### Computed values for crystals of space group Pm-3m: Poisson's ratio and Debye temperature

The table below covers 15 crystals of space group Pm-3m. For each one it gives the Poisson's ratio and Debye temperature as I computed them with PET-MAD-S 1.6 in UPET.

| crystal | Poisson's ratio | elastic Debye temperature (K) |
|---|---|---|
| Y3AlP4 | 0.2435 | 419 |
| La3AlC | 0.2357 | 303 |
| La4MgIn3Ag8 | 0.4402 | 118 |
| Ti4BN3 | 0.2182 | 897 |
| Mg3CdO4 | 0.2459 | 661 |
| CaSn3Se4 | 0.2770 | 246 |
| Y3ScP4 | 0.2044 | 453 |
| Na4Br3F | 0.2571 | 248 |
| Cs3KF4 | 0.2969 | 191 |
| CsK3F4 | 0.2753 | 279 |
| V4C | 0.4590 | 249 |
| Ca3SnTe4 | 0.2370 | 242 |
| CsK3Cl4 | 0.2565 | 206 |
| Hf4CN3 | 0.2415 | 491 |
| La3PbC | 0.2462 | 250 |

In general, the Debye temperature goes down as the Poisson's ratio goes up. Where the Poisson's ratio is higher, the Debye temperature tends to be lower. It doesn't hold for every pair. For CsK3F4 I get a Poisson's ratio of 0.2753 and a Debye temperature of 279 K, for Ca3SnTe4 a Poisson's ratio of 0.2370 and a Debye temperature of 242 K, so CsK3F4 has the higher Poisson's ratio but its Debye temperature is higher.